# Table of bulk modulus, Young's modulus and volume per atom for crystals of four elements

Below are the bulk modulus, Young's modulus and volume per atom of 14 crystals of four elements. These were computed, not measured. We used PET-OMat-S as run in UPET 0.3.1. The mean atomic mass in the table followed directly from each formula.

```
crystal       structure  mean atomic mass (u)  bulk modulus (GPa)  Young's modulus (GPa)  volume per atom (Å³)
ZnBeCd2Se4         Pmm2                  76.9                  52                  59.42                  24.8
TiTa2CrO8          Imm2                  49.1                 184                 229.50                  11.4
CaCoNiSi2         I-4m2                  42.8                 104                 148.64                  15.1
MnRhBiAs           P3m1                 110.4                  73                  67.28                  19.6
W2MoSi5Ge            Cm                  75.2                 202                 362.84                  13.9
SiGeSn2Pb2         P3m1                 125.4                  37                  44.43                  33.7
AlB3As2P2           R3m                  33.9                 107                 161.44                  14.7
Ga5AsP3N             Cm                  53.0                  79                 126.19                  19.3
GaInBiP            Pmm2                 106.1                  44                  42.27                  29.7
YFe2ReSi2          Cmmm                  73.8                 150                 209.72                  14.9
MgCr4CoO8         F-43m                  29.9                 168                 208.29                  10.9
AlGa2P2N           P3m1                  40.4                  89                 126.56                  17.6
Zn2CrAl3S8         R-3m                  37.2                  86                 107.78                  18.2
Mg3Zn3Cd2Se8       Cmm2                  70.4                  48                  51.55                  26.3
```

The bulk modulus ranged from 37 GPa for SiGeSn2Pb2 to 202 GPa for W2MoSi5Ge. A higher Young's modulus generally went with a higher bulk modulus. This was a tendency, not a strict rule.

Compare SiGeSn2Pb2 with GaInBiP. The Young's modulus of SiGeSn2Pb2 was 44.43 GPa, that of GaInBiP was 42.27 GPa. The bulk modulus came to 37 GPa and 44 GPa. So the bulk modulus of SiGeSn2Pb2 was lower, against the tendency. Among the crystals that contain chromium, 3 in all, the bulk modulus averaged 146 GPa. The remaining crystals averaged 90 GPa.